The volume per atom and minimum direct gap shown here for 9 crystals that contain aluminium were obtained by calculation, with LDA as the method and Quantum ESPRESSO 7.5 as the program.

| crystal | structure | volume per atom (Å³) | minimum direct gap (eV) |
|---|---|---|---|
| AlB5N6 | R3 | 6.5 | 5.4 |
| Al2O3 | R-3 | 8.8 | 6.1 |
| Al3BN4 | P-43m | 9.0 | 3.3 |
| MgZrAl2O6 | P4/mmm | 9.3 | 2.7 |
| Sr2NbAlO6 | P4/mmm | 11.6 | 1.1 |
| LaAlPbO4 | I4mm | 12.5 | 2.4 |
| GaAlAs2 | Pmc2_1 | 22.2 | 1.0 |
| AlIn3P4 | P-43m | 23.4 | 1.2 |
| Al2BiSb | P-4m2 | 29.7 | 0.6 |

As a rule, though not a strict one, the crystals with a larger minimum direct gap are those with a smaller volume per atom. One exception is Al2O3 compared with AlB5N6. Although the minimum direct gap of Al2O3 is larger, at 6.1 eV against 5.4 eV, its volume per atom of 8.8 Å³ is larger than the 6.5 Å³ of AlB5N6. The largest volume per atom in the table belongs to Al2BiSb, at 29.7 Å³, and the smallest to AlB5N6, at 6.5 Å³. Grouping by whether they contain oxygen, we find a mean volume per atom of 10.6 Å³ for the 4 that do and 18.2 Å³ for those that do not.